Computed maximum atomic spin moments for crystals of space group Cmcm

We computed the maximum atomic spin moments of 10 crystals of space group Cmcm at the r2SCAN level in VASP 6.6.1, and the table gathers the values. The geometries used throughout were relaxed beforehand with PBE+U, a different method from the one used for the properties. The mean atomic mass is not produced by the calculations but is fixed by the formula.

```
crystal,max. spin moment of an atom (μB),mean atomic mass (u)
Ba4MnAuO6,3.94,75
Ba4VAuO6,1.60,74
NiCuWO4,1.63,53
NiWO3F2,1.76,47
CsNaMnO3,2.73,43
CoRhO3,2.68,42
CrInNi2O5,3.07,40
VCrCdO4,3.73,40
KNa2Mn2O4,3.52,29
Ti2VO5,2.22,28
```

The maximum atomic spin moment and the mean atomic mass vary largely independently of each other across the table. At the top end of the maximum atomic spin moment values sits Ba4MnAuO6 with 3.94 μB. At the bottom end is Ba4VAuO6 with 1.60 μB.

Of the crystals listed, 3 contain manganese. Their maximum atomic spin moment averages 3.40 μB, against 2.38 μB for the remaining ones. Ba4VAuO6 (1.60 μB) and NiCuWO4 (1.63 μB) match closely in maximum atomic spin moment. Their mean atomic mass, however, is 74 u and 53 u, respectively. Whether all of these crystals can actually be made is not something these calculations can answer, and some of them are purely hypothetical.